Calculations with PBEsol in Quantum ESPRESSO give the work function and mean nearest-neighbour distance of 8 films with (11-20) faces that contain gold, collected in the table below.

```
crystal           crystal structure                    film  work function (eV)  mean nearest-neighbour distance (Å)
Li2Cd3Au5(11-20)                  –  8 Å, Li at the surface                 3.8                               2.7746
NiAu3Pd2(11-20)                   –  8 Å, Ni at the surface                 4.9                               2.6098
Tl2Cd3Au5(11-20)                  –  8 Å, Tl at the surface                 4.1                               2.8187
CdAu(11-20)                       –  8 Å, Cd at the surface                 4.4                               2.8088
Au3Pd2Pt(11-20)                   –  8 Å, Pt at the surface                 5.3                               2.7168
CuAuSn2(11-20)                P-3m1                   8.5 Å                 4.6                               2.6475
In2Cd3Au5(11-20)                  –  8 Å, In at the surface                 4.3                               2.8000
AgAu(11-20)                 WC type                   7.2 Å                 4.8                               2.7711
```

By and large, the larger the work function, the smaller the mean nearest-neighbour distance. CdAu(11-20) and Li2Cd3Au5(11-20) go against this tendency. CdAu(11-20) has the larger work function (4.4 eV against 3.8 eV), yet its mean nearest-neighbour distance is larger than that of Li2Cd3Au5(11-20): 2.8088 Å compared with 2.7746 Å. Looking at mean nearest-neighbour distance alone, Tl2Cd3Au5(11-20) leads with 2.8187 Å, and NiAu3Pd2(11-20) trails with 2.6098 Å.